## Calculated Fermi velocity and density of states near the Fermi level for crystals that contain carbon

Using PBE in Quantum ESPRESSO, the Fermi velocity and density of states near the Fermi level were calculated for 14 crystals that contain carbon, and the results are tabulated below. The geometries used were relaxed with PBEsol in advance. Mean atomic masses are taken from the formulae, not from the calculations.

\begin{tabular}{lrrr}
\hline
crystal & mean atomic mass (u) & mean Fermi velocity (×10⁵ m/s) & DOS within 0.2 eV of the Fermi level (states/eV per atom) \\
\hline
ZrTiC2 (R-3m) & 40.78 & 5.538 & 0.2 \\
Si3C (R3m) & 24.07 & 7.532 & 0.2 \\
TaWCN (P3m1) & 97.70 & 4.391 & 0.2 \\
Si3C (P3m1) & 24.07 & 5.343 & 0.2 \\
SnGeSiC (Pmm2) & 57.86 & 8.194 & 0.3 \\
TaWCN (R3m) & 97.70 & 6.768 & 0.3 \\
HfNbCN (R3m) & 74.35 & 6.748 & 0.3 \\
LaC2 (I4/mmm) & 54.31 & 7.174 & 0.3 \\
TaSiC2 (Pmm2) & 58.26 & 3.796 & 0.4 \\
HfMoCN (P3m1) & 75.11 & 3.927 & 0.4 \\
NbMoCN (R3m) & 53.72 & 5.247 & 0.4 \\
NbSiC2 (R3m) & 36.25 & 3.358 & 0.5 \\
TaNbC (R3m) & 95.29 & 3.742 & 0.7 \\
TiTaC (R3m) & 80.28 & 3.610 & 0.7 \\
\hline
\end{tabular}

As a tendency, a higher Fermi velocity goes with a lower density of states near the Fermi level. SnGeSiC and ZrTiC2 run against this: SnGeSiC has the higher Fermi velocity (8.194 ×10⁵ m/s against 5.538 ×10⁵ m/s), yet its density of states near the Fermi level is higher, 0.3 states/eV per atom against 0.2 states/eV per atom. Similarly, TaWCN (R3m) has a higher Fermi velocity than TaWCN (P3m1), at 6.768 ×10⁵ m/s compared with 4.391 ×10⁵ m/s, while its density of states near the Fermi level is higher, at 0.3 states/eV per atom compared with 0.2 states/eV per atom. With Fermi velocity values of 3.796 ×10⁵ m/s and 3.742 ×10⁵ m/s, TaSiC2 and TaNbC are nearly matched, while their density of states near the Fermi level values of 0.4 states/eV per atom and 0.7 states/eV per atom are not.